The table below lists the outward shift of the neighbours, maximum shift of a host atom and defect formation energy of 14 point defects in crystals that contain titanium, all calculated with MACE-MPA-0 in MACE 0.3.16.

| crystal | crystal structure | defect | mean outward shift of neighbours (Å) | max. shift of a host atom (Å) | defect formation energy (eV) |
|---|---|---|---|---|---|
| ZrTi2N3 | P2/m | Ti vacancy (site 3 of 3), cell of 23 atoms | 0.1 | 0.118 | 3.945 |
| HfTiO4 | P2_1 | O vacancy (site 1 of 4), cell of 23 atoms | 0.1 | 0.343 | 4.837 |
| ZrTiSi2 | Pmc2_1 | Ti-on-Zr antisite, cell of 32 atoms | -0.1 | 0.070 | 0.402 |
| Ti2CN | P4/mmm | N vacancy, +1% biaxial strain in the (001) plane, cell of 31 atoms | 0.1 | 0.113 | 3.058 |
| TiTaAl6 | Cmmm | Ti vacancy, cell of 31 atoms | 0.0 | 0.162 | 2.392 |
| TiTaNbC3 | P2/m | Ti vacancy, cell of 23 atoms | 0.1 | 0.085 | 5.944 |
| Ti3Co3Si2Ge | P-62m | Si vacancy, cell of 26 atoms | -0.1 | 0.231 | 3.602 |
| Sr2TiTaO6 | P4/mmm | Sr vacancy, cell of 29 atoms | 0.1 | 0.139 | 2.088 |
| LiTi2SbS6 | R3 | Li-on-Ti antisite (site 2 of 2), cell of 30 atoms | 0.1 | 0.600 | 2.648 |
| Ti2NiRuSi2 | R-3m | Ru-on-Si antisite, cell of 24 atoms | 0.0 | 0.181 | 0.457 |
| Ti4HgPbC2 | P-6m2 | Ti vacancy (site 2 of 2), cell of 31 atoms | 0.1 | 0.098 | 3.867 |
| TiO2 | rutile | O vacancy, cell of 23 atoms | 0.3 | 0.381 | -0.185 |
| Ti2Ga | P6_3/mmc | Ti vacancy (11-fold site), cell of 35 atoms | -0.1 | 0.171 | 1.704 |
| TiNbAl5Cu | P4/mmm | Cu vacancy, cell of 31 atoms | 0.0 | 0.043 | 1.348 |

In this table, the outward shift of the neighbours and the maximum shift of a host atom show no clear relation to each other. The largest maximum shift of a host atom belongs to the Li-on-Ti antisite in LiTi2SbS6, with 0.600 Å, and the smallest maximum shift of a host atom to the Cu vacancy in TiNbAl5Cu, with 0.043 Å.